The table below lists the formation energy and density of 12 crystals of space group P2, calculated with PBEsol in VASP 6.6.1. The calculations do not establish that all of these crystals can be made, and a few of them exist only on paper.

```
crystal	formation energy (eV/atom)	density (g/cm³)
TaNbMoSi6	-0.59	7.103
ZrTaNbSi6	-0.63	6.598
LuTa2AlO8	-3.17	8.562
TiV2WO8	-2.51	6.235
Si3SnO8	-2.44	5.254
SiCO4	-1.89	3.003
MnCoAs2P2	-0.45	6.534
FeNiW2O8	-1.78	7.948
Zr2TiTaSi8	-0.63	5.820
ZnHgS2	-0.36	6.922
ZrHfTiMoO8	-2.97	5.777
TaNbAl2O8	-2.98	6.282
```

We see no clear connection between the density and the formation energy among these crystals.